This table records the density of states near the Fermi level and mean nearest-neighbour distance calculated for 12 crystals that contain indium. VASP was used with rSCAN throughout.

```
crystal	DOS within 0.2 eV of the Fermi level (states/eV per atom)	mean nearest-neighbour distance (Å)
InSi (I-4m2)	0.45	2.77
In2CN (R-3m)	0.34	2.35
LiInAg2 (Heusler)	0.27	2.85
AlInSbN (R3m)	0.20	2.16
Ti3InC (Pm-3m)	0.64	2.29
Ti2InN (R3m)	0.56	2.31
In4CoAu (R-3m)	0.56	2.66
In2O (Pn-3m)	0.42	2.18
In2NiAg (P3m1)	0.49	2.69
In2B3Sb4P (R3m)	0.32	2.32
InCuSnBi (P3m1)	0.49	2.78
Ga3In2Sb4P (R3m)	0.05	2.61
```

The highest density of states near the Fermi level in the table, 0.64 states/eV per atom, was found for Ti3InC. The lowest, 0.05 states/eV per atom, was found for Ga3In2Sb4P. Within this table, no clear connection was found between the density of states near the Fermi level of a crystal and its mean nearest-neighbour distance. The 3 crystals that contain antimony had a mean density of states near the Fermi level of 0.19 states/eV per atom, the others one of 0.47 states/eV per atom.